### Table of density and lattice parameter c: crystals of space group R3c that contain oxygen

Below are the density and lattice parameter c for 17 crystals of space group R3c that contain oxygen. All values are my own calculations, done with SevenNet-l3i5 in SevenNet 0.13.0.

```
crystal	density (g/cm³)	c (Å)
RuBiO3	9.286	13.3433
GaInO3	6.711	14.0550
CoNiO3	5.981	13.1849
AlGaO3	5.125	13.3403
HfCdO3	8.609	14.4757
BiFeO3	8.031	14.1180
TiRuO3	6.269	14.3005
ZnSnO3	6.562	14.2432
LiTaO3	7.178	13.9339
ScBiO3	7.152	14.5808
YScO3	4.575	14.5681
MnSnO3	5.972	14.3354
TiFeO3	4.634	13.9765
PbGeO3	9.206	13.4863
MgHfO3	7.180	14.2862
NbCuO3	5.895	14.4347
TiAlO3	4.191	13.3810
```

I get the highest density for RuBiO3, at 9.286 g/cm³, and the lowest density for TiAlO3, at 4.191 g/cm³. The density and the lattice parameter c do not appear to be related in any clear way here. Taking only the 3 crystals that contain titanium, I get a mean density of 5.031 g/cm³, against 6.962 g/cm³ for all other entries.